Mean nearest-neighbour distance and surface energy of films that contain oxygen

Each row of the table is one of 6 films that contain oxygen, and the columns give the mean nearest-neighbour distance and surface energy. These values were obtained by calculation with PET-OMat-S in UPET.

| crystal | crystal structure | film | mean nearest-neighbour distance (Å) | surface energy (J/m²) |
|---|---|---|---|---|
| MgTa2O6(001) | P4_2/mnm | 4.6 Å | 1.8802 | 2.5 |
| LaAlO3(100) | I4/mcm | 10.8 Å | 1.9858 | 1.2 |
| SrNiO2(001) | Cmcm | 3.7 Å | 2.0236 | 0.8 |
| Cu2O(111) | Pn-3m | 4.9 Å | 1.8419 | 0.8 |
| CuBiTeO(100) | P4/nmm | 6.0 Å | 2.3829 | 0.4 |
| VAlO4(100) | I-4m2 | 7.4 Å | 1.7680 | 0.3 |

If you look for a link between mean nearest-neighbour distance and surface energy here, you will not find a clear one. Of all the crystals listed, MgTa2O6(001) has the highest surface energy and VAlO4(100) the lowest surface energy, with 2.5 J/m² and 0.3 J/m².